Using PBE in VASP 6.6.1, I worked out the volume per atom and band gap for 12 crystals that contain sulfur, and these calculated values make up the table below. The column for mean atomic mass follows from the formula alone and did not need any calculation.

```
crystal	structure	volume per atom (Å³)	band gap (eV)	mean atomic mass (u)
Ta3SbS10	P4mm	38.703	0.0	70
Ge2Se3S	P1	33.045	1.6	69
Pb3Se2S	Immm	29.065	0.4	135
BaPbBiSbS6	Cm	27.080	0.0	87
BiSbS3	Pmc2_1	26.505	1.2	85
Lu2Y2S5O	C2	22.624	2.4	70
CdCu3Se2S2	P3m1	21.267	0.0	66
Zr2HfTiS8	P-4m2	20.126	0.4	55
Ti3P2S3	P-62m	16.923	0.0	38
Ba2Sn2SO5	Pmmm	16.737	0.0	62
RuGeS	Pmn2_1	16.170	0.7	69
Sc4S3O3	P2/m	16.019	0.2	32
```

Looking at the volume per atom, the two ends of the range are Ta3SbS10 at 38.703 Å³ and Sc4S3O3 at 16.019 Å³. On the whole, crystals with a larger volume per atom also have a higher mean atomic mass, although the pattern is not perfect. One exception concerns Ge2Se3S and BiSbS3. The volume per atom is larger for Ge2Se3S (33.045 Å³) than for BiSbS3 (26.505 Å³), while the mean atomic mass of Ge2Se3S, at 69 u, is lower than that of BiSbS3, at 85 u. The 3 crystals that contain antimony have a mean volume per atom of 30.763 Å³, whereas the others have a mean of 21.331 Å³.